For 11 crystals of space group Cc, the maximum atomic spin moment and band gap on the k-point mesh were computed with VASP using r2SCAN. The values are collected in the table below. The structures used here are those obtained from a preceding relaxation with PBE+U. Gaps under 0.1 eV are given as zero. The mean atomic mass is not a calculated result. It follows directly from the chemical formula.

| crystal | max. spin moment of an atom (μB) | mean atomic mass (u) | gap on the k-point mesh (eV) |
|---|---|---|---|
| LaMnWO6 | 3.73 | 52.6 | 1.0 |
| Cd2Fe2O5 | 4.05 | 46.3 | 1.3 |
| Cr3SnPbO9 | 2.86 | 44.7 | 0.3 |
| CsVSe2O6 | 1.85 | 43.8 | 0.7 |
| Cs2NiP2O7 | 1.69 | 41.5 | 2.0 |
| BaCaFe4O7 | 3.88 | 39.4 | 0.4 |
| Na2CrPtF7 | 2.85 | 38.7 | 0.8 |
| Sr2VP2O9 | 1.05 | 30.9 | 0.7 |
| Ca2VFeO5 | 3.89 | 29.7 | 0.6 |
| KNa3NiO3 | 1.45 | 26.8 | 1.0 |
| Na3LiFeO3 | 3.54 | 22.5 | 1.9 |

The band gap on the k-point mesh gives little indication of the maximum atomic spin moment here. At the upper end of the band gap on the k-point mesh values stands Cs2NiP2O7 with 2.0 eV. The lower end is held by Cr3SnPbO9, with 0.3 eV.